Table of mean nearest-neighbour distance and band gap: crystals of space group I-4 that contain antimony

The table lists the mean nearest-neighbour distance and band gap of 14 crystals of space group I-4 that contain antimony, calculated with PBEsol in VASP 6.6.1. No calculation is needed for the mean atomic mass: the formula gives it. Band gaps from PBEsol are usually smaller than measured ones.

```
crystal     mean atomic mass (u)  mean nearest-neighbour distance (Å)  band gap (eV)
GaIn4Sb5                   113.8                               2.7377           0.00
Ga4SbAs5                    77.5                               2.4960           0.00
In4SbAs2P                   95.2                               2.6194           0.00
ZnCdSn2Sb4                 112.8                               2.7032           0.00
AlGa4Sb5                    91.5                               2.6501           0.29
In5SbP4                     82.0                               2.5722           0.32
SbPS4                       46.8                               2.1690           0.37
MgZnSi2Sb4                  79.1                               2.6193           0.46
AlIn4SbP4                   73.2                               2.4909           0.77
InCdSbS4                    68.2                               2.5107           0.83
Al5Sb4As                    69.7                               2.5719           1.14
Ga5SbP4                     59.4                               2.3812           1.26
Al5SbP4                     38.1                               2.3978           1.27
VBi2SbO8                    59.9                               1.9182           2.18
```

Broadly, band gap and mean atomic mass run opposite, so a larger band gap usually means a lower mean atomic mass. Compare Al5Sb4As and SbPS4: the band gap is 1.14 eV against 0.37 eV, so larger for Al5Sb4As, but the mean atomic mass of Al5Sb4As, 69.7 u, is higher than the 46.8 u of SbPS4. A further exception concerns AlGa4Sb5 and Ga4SbAs5. Although the band gap of AlGa4Sb5 is larger (0.29 eV against 0.00 eV), its mean atomic mass is higher (91.5 u against 77.5 u).